Band gap and formation energy for crystals of space group R-3m that contain sulfur: calculated values

The following table holds calculated values of the band gap and formation energy for 17 crystals of space group R-3m that contain sulfur. The calculations were done with r2SCAN in VASP 6.6.1. No calculation was needed for the mean atomic mass, since it follows from the formula.

```
crystal     mean atomic mass (u)  band gap (eV)  formation energy (eV/atom)
Sn8Te4SeS3                   102           0.00                      -0.311
VGaS2                         46           0.00                      -0.719
RbIrS2                        85           0.00                      -0.509
ZrTiS4                        45           0.00                      -1.286
Sn2SeS                        87           0.00                      -0.398
Sn2Te3S                      109           0.00                      -0.190
Zn4SnS5                       54           0.00                      -0.586
Cd4TeS3                       84           0.00                      -0.595
Ge2SeS                        64           0.00                      -0.140
Zn2SeS                        60           0.00                      -0.584
Hg4SnS5                      108           0.00                      -0.153
SnSb2Te2S2                    97           0.00                      -0.068
Hg2SeS                       128           0.00                      -0.067
Zr3HfS8                       59           0.21                      -1.506
ZrHfS4                        66           0.25                      -1.489
HfSn3Se4S4                    82           0.41                      -0.713
RbPt2S3                       95           1.44                      -0.828
```

A tendency can be seen for the mean atomic mass to be higher where the formation energy is higher. Against this tendency, Ge2SeS has a higher formation energy than RbPt2S3 (-0.140 eV/atom against -0.828 eV/atom) and still a lower mean atomic mass (64 u against 95 u). The tendency is also broken by Zn4SnS5 and ZrHfS4. Although a higher formation energy is found for Zn4SnS5 (-0.586 eV/atom, compared with -1.489 eV/atom for ZrHfS4), its mean atomic mass, 54 u, is lower than the 66 u of ZrHfS4. The formation energy ranges from -1.506 eV/atom for Zr3HfS8 to -0.067 eV/atom for Hg2SeS. For the 3 crystals that contain zirconium, the mean formation energy is -1.427 eV/atom. For the remaining ones, it is -0.419 eV/atom.